The table below lists mean nearest-neighbour distance and band gap for 8 crystals that contain lithium, all calculated with LDA in Quantum ESPRESSO.

\begin{tabular}{lrrr}
\hline
crystal & structure & mean nearest-neighbour distance (Å) & band gap (eV) \\
\hline
LiBr & CsCl type & 2.955 & 3.07 \\
KLiS & half-Heusler & 2.868 & 2.85 \\
LiZnP & half-Heusler & 2.422 & 1.08 \\
LiPbH3 & cubic perovskite & 1.998 & 0.00 \\
LiScO2 & P4\_12\_12 & 1.926 & 4.31 \\
Li2BiF5 & I4/m & 1.907 & 4.03 \\
Li8GeO6 & P6\_3cm & 1.854 & 3.85 \\
LiF & zinc blende & 1.819 & 8.00 \\
\hline
\end{tabular}

In most cases a larger band gap goes along with a smaller mean nearest-neighbour distance. The trend breaks for LiBr and LiPbH3. With 3.07 eV against 0.00 eV, the band gap of LiBr is larger, while its mean nearest-neighbour distance of 2.955 Å is larger than the 1.998 Å of LiPbH3. A further case is LiScO2. With 4.31 eV, it has the larger band gap compared with 3.85 eV for Li8GeO6, yet its mean nearest-neighbour distance of 1.926 Å is larger than the 1.854 Å found for Li8GeO6.